# Results for crystals of space group Amm2: effective hole mass and volume per atom

The table below lists the effective hole mass and volume per atom of 10 crystals of space group Amm2, all calculated with rev-vdW-DF2 in VASP.

```json
[
  {"crystal": "In2ICl", "hole mass (mₑ)": 0.3, "volume per atom (Å³)": 33.684},
  {"crystal": "NbSn2SbO6", "hole mass (mₑ)": 0.6, "volume per atom (Å³)": 16.590},
  {"crystal": "Tl2ICl", "hole mass (mₑ)": 0.4, "volume per atom (Å³)": 35.487},
  {"crystal": "NaInBrCl", "hole mass (mₑ)": 0.6, "volume per atom (Å³)": 29.188},
  {"crystal": "Sn6SeO5", "hole mass (mₑ)": 0.4, "volume per atom (Å³)": 19.835},
  {"crystal": "Pb8Se7S", "hole mass (mₑ)": 0.1, "volume per atom (Å³)": 29.073},
  {"crystal": "Sn2SeS", "hole mass (mₑ)": 0.1, "volume per atom (Å³)": 25.480},
  {"crystal": "Cr2I3Cl3", "hole mass (mₑ)": 2.1, "volume per atom (Å³)": 29.738},
  {"crystal": "Pb2SeS", "hole mass (mₑ)": 0.2, "volume per atom (Å³)": 27.369},
  {"crystal": "GaB2N3", "hole mass (mₑ)": 2.0, "volume per atom (Å³)": 10.305}
]
```

Comparing the effective hole mass with the volume per atom, no clear trend emerges across these crystals.